## Crystals of space group P3m1: net spin moment per atom, density and volume per atom

The table lists net spin moment per atom, density and volume per atom for 13 crystals of space group P3m1. All values were obtained from PBEsol calculations in GPAW 26.7.0.

```
crystal      net moment per atom (μB)  density (g/cm³)  volume per atom (Å³)
Mn2AsCl                         2.258             3.93                23.255
Mn2PI                           1.905             4.88                22.796
MgMnTe2                         1.250             4.36                31.834
MnHgSeS                         1.245             6.08                25.036
Co5CuAg2                        1.007             9.71                12.268
ZrFe6Si3Ge3                     0.583             7.39                12.593
VMnCS                           0.417             5.93                10.500
InCoAgPd3                       0.339            10.92                15.231
Co2NCl                          0.319             5.62                12.361
In2CoNi2                        0.297             8.81                15.305
TiTa2AlCo8                      0.268            10.51                11.961
In3CoAu2                        0.241            11.43                19.307
Ti4WCN4                         0.098             7.49                 9.829
```

With 2.258 μB, the net spin moment per atom of Mn2AsCl is the largest in the set. At the other end, Ti4WCN4 has 0.098 μB. A higher density mostly goes with a smaller net spin moment per atom, though not in every case. An exception is Co5CuAg2, whose density of 9.71 g/cm³ exceeds that of Co2NCl (5.62 g/cm³), yet whose net spin moment per atom (1.007 μB) is larger than that of Co2NCl (0.319 μB). Among the 5 crystals that contain manganese, the mean net spin moment per atom is 1.415 μB. For all others it is 0.394 μB.